## Computed maximum zone-centre phonon frequency without LO shift, elastic constant C13, density and formation energy of crystals of three elements

The following table covers 9 crystals of three elements and gives their maximum zone-centre phonon frequency without LO shift, elastic constant C13, density and formation energy as calculated with MACE-MPA-0 in MACE.

| crystal | structure | max. phonon at Γ, no LO shift (cm⁻¹) | C13 (GPa) | density (g/cm³) | formation energy (eV/atom) |
|---|---|---|---|---|---|
| MnFe2Pt9 | P4/mmm | 200.0 | 193.53 | 17.7 | -0.26 |
| HfTaN | P4/nmm | 414.2 | 148.19 | 14.2 | -0.81 |
| Al5SbAs4 | R3m | 357.2 | 46.66 | 3.8 | -0.40 |
| Sc2InN3 | P-3m1 | 574.6 | 83.00 | 5.7 | -1.19 |
| TiTaCo | P3m1 | 185.7 | 117.66 | 10.8 | -0.01 |
| Co7W3Mo3 | R3m | 299.2 | 167.34 | 12.7 | -0.03 |
| Ni4PtSi5 | P4/mmm | 306.4 | 176.27 | 8.0 | -0.26 |
| MgHgS2 | P3m1 | 301.1 | 34.19 | 4.8 | -0.77 |
| RbBiO2 | R-3m | 357.6 | 36.50 | 7.0 | -1.41 |

Crystals with a higher elastic constant C13 mostly have a higher density as well. Ni4PtSi5 and HfTaN go the other way. Ni4PtSi5 has the higher elastic constant C13, 176.27 GPa against 148.19 GPa, and still its density is lower, 8.0 g/cm³ against 14.2 g/cm³. MnFe2Pt9 has the highest elastic constant C13 in the table, at 193.53 GPa, and MgHgS2 the lowest, at 34.19 GPa.